# Table of density and refractive index for crystals that contain oxygen

Here 12 crystals that contain oxygen are listed with density and refractive index. These values were calculated in VASP 6.6.1 with PBEsol.

| crystal | density (g/cm³) | long-wavelength refractive index |
|---|---|---|
| ZrTiSn2O6 (P4mm) | 5.866 | 2.64 |
| HfTiO4 (I4_1md) | 7.082 | 2.49 |
| Zr2HfTiO8 (I-42m) | 6.859 | 2.38 |
| Na2TaNbO6 (Pmm2) | 5.600 | 2.31 |
| SiSn3O8 (R-3) | 7.003 | 2.29 |
| Cs5RbO6 (Imm2) | 4.717 | 1.79 |
| Na5Li3O4 (P-43m) | 2.288 | 1.76 |
| SnO2 (C222_1) | 3.697 | 1.74 |
| GeO2 (C2/c) | 3.687 | 1.69 |
| CaMgC2O6 (R-3) | 2.882 | 1.68 |
| HfTi2GeO8 (P3) | 2.688 | 1.65 |
| SiO2 (P6_522) | 1.824 | 1.42 |

The density is highest for HfTiO4 (7.082 g/cm³). It is lowest for SiO2 (1.824 g/cm³). A higher refractive index mostly goes with a higher density. This is a tendency, not a strict rule. Compare ZrTiSn2O6 with SiSn3O8. The refractive index of ZrTiSn2O6 is higher: 2.64 against 2.29. The density of ZrTiSn2O6 is lower: 5.866 g/cm³ against 7.003 g/cm³.